Calculated elastic constant C11 and longitudinal speed of sound of crystals with the cubic perovskite structure that contain fluorine

For each of the 6 crystals with the cubic perovskite structure that contain fluorine below, the elastic constant C11 and longitudinal speed of sound were calculated with PBE, using GPAW.

```
crystal	C11 (GPa)	longitudinal speed of sound (km/s)
RbHgF3	85.48	3.500
CsSrF3	82.90	3.972
KCdF3	104.48	4.607
CsPbF3	79.00	3.265
RbMnF3	102.63	4.854
RbCdF3	96.61	4.241
```

On the whole, the longitudinal speed of sound tends to be higher where the elastic constant C11 is higher. RbHgF3 and CsSrF3 run against this trend. The elastic constant C11 of RbHgF3 is higher (85.48 GPa versus 82.90 GPa), while its longitudinal speed of sound is lower (3.500 km/s versus 3.972 km/s). In terms of elastic constant C11, KCdF3 comes top with 104.48 GPa and CsPbF3 bottom with 79.00 GPa.